Calculated maximum zone-centre phonon frequency without LO shift, formation energy, band gap and minimum optical phonon frequency of crystals that contain mercury

All entries are calculated values: the maximum zone-centre phonon frequency without LO shift, formation energy, band gap and minimum optical phonon frequency of 6 crystals that contain mercury, computed with r2SCAN+rVV10 using the unnamed plane-wave code.

| crystal | structure | max. phonon at Γ, no LO shift (cm⁻¹) | formation energy (eV/atom) | band gap (eV) | min. optical phonon at Γ (cm⁻¹) |
|---|---|---|---|---|---|
| Hg2TeSe | R3m | 163.7 | −0.1757 | 0.000 | 15 |
| Ba4CdHgSn2 | R-3m | 98.3 | −0.7010 | 0.000 | 33 |
| HgGeS | P3m1 | 378.4 | −0.1538 | 0.794 | 22 |
| HgPbI4 | R-3m | 131.3 | −0.7762 | 1.428 | 15 |
| Be3HgO4 | I-42m | 705.6 | −2.0827 | 2.050 | 149 |
| HgSO4 | F-43m | 1130.0 | −0.9313 | 2.323 | −144 |

Band gap and maximum zone-centre phonon frequency without LO shift are positively correlated in this set: crystals whose band gap is larger mostly have a higher maximum zone-centre phonon frequency without LO shift. This does not apply to every pair. HgPbI4 has a larger band gap than Hg2TeSe (1.428 eV and 0.000 eV) and nevertheless a lower maximum zone-centre phonon frequency without LO shift (131.3 cm⁻¹ and 163.7 cm⁻¹). The table reports imaginary phonon frequencies with a negative sign. Their presence indicates that the structure as given is not a stable one.